Volume per atom and shear modulus for a set of crystals that contain potassium

For 14 crystals that contain potassium, the volume per atom and shear modulus were calculated with PBE in GPAW 26.7.0 and collected in the table below. The mean atomic mass in the table was not a result of the calculations but followed from the formula.

| crystal | volume per atom (Å³) | shear modulus (GPa) | mean atomic mass (u) |
|---|---|---|---|
| K2IBr (P4/mmm) | 36.717 | 5.42 | 71.2 |
| RbKTe (half-Heusler) | 49.840 | 5.85 | 84.1 |
| KInBr2 (P-3m1) | 37.766 | 6.06 | 78.4 |
| K3As (P6_3/mmc) | 38.205 | 6.23 | 48.1 |
| KNaSe (half-Heusler) | 32.937 | 6.88 | 47.0 |
| RbKAu2 (Heusler) | 34.772 | 7.25 | 129.6 |
| CsK3Cl4 (Pm-3m) | 35.812 | 8.05 | 49.0 |
| K2Se (antifluorite) | 38.407 | 8.58 | 52.4 |
| KCl (CsCl type) | 27.824 | 9.41 | 37.3 |
| K2S (antifluorite) | 34.577 | 9.82 | 36.8 |
| K3NaH4 (Pm-3m) | 20.797 | 12.00 | 18.0 |
| KNaH2 (P4/mmm) | 18.756 | 13.49 | 16.0 |
| KNa3H4 (Pm-3m) | 16.523 | 15.65 | 14.0 |
| KNaTa2O6 (P4/mmm) | 12.852 | 114.75 | 52.0 |

A larger volume per atom tended to go with a lower shear modulus in this table. K2Se and K2IBr did not fit this. The volume per atom of K2Se was larger (38.407 Å³ against 36.717 Å³), but its shear modulus, 8.58 GPa, was higher than the 5.42 GPa of K2IBr. The 5 crystals that contain sodium averaged 32.55 GPa in shear modulus, while all other crystals averaged 7.41 GPa.